For 6 films that contain arsenic, the ionisation energy and minimum direct gap shown below come from calculations with SCAN, run in VASP 6.6.1. Structural relaxation was done beforehand, with r2SCAN.

```
crystal          crystal structure    film  ionisation energy (eV)  minimum direct gap (eV)
AlIn2As2P(010)                Imm2  18.7 Å                     5.2                    1.192
GaAs(110)              zinc blende  22.0 Å                     5.1                    0.986
In3SbAs2(100)                I-4m2   8.8 Å                     4.8                    0.763
B3SbAs2(010)                  Imm2  20.9 Å                     4.9                    1.313
B3Sb2As(100)                  Imm2   3.6 Å                     5.2                    1.538
Al6SbAs3P2(010)                 Cm  18.2 Å                     5.3                    1.709
```

Al6SbAs3P2(010) tops the list for minimum direct gap with 1.709 eV, while In3SbAs2(100) comes last with 0.763 eV. Where the minimum direct gap is larger, the ionisation energy is mostly higher too. B3SbAs2(010) and AlIn2As2P(010) go against this tendency. B3SbAs2(010) has the larger minimum direct gap (1.313 eV against 1.192 eV), yet its ionisation energy is lower than that of AlIn2As2P(010): 4.9 eV compared with 5.2 eV.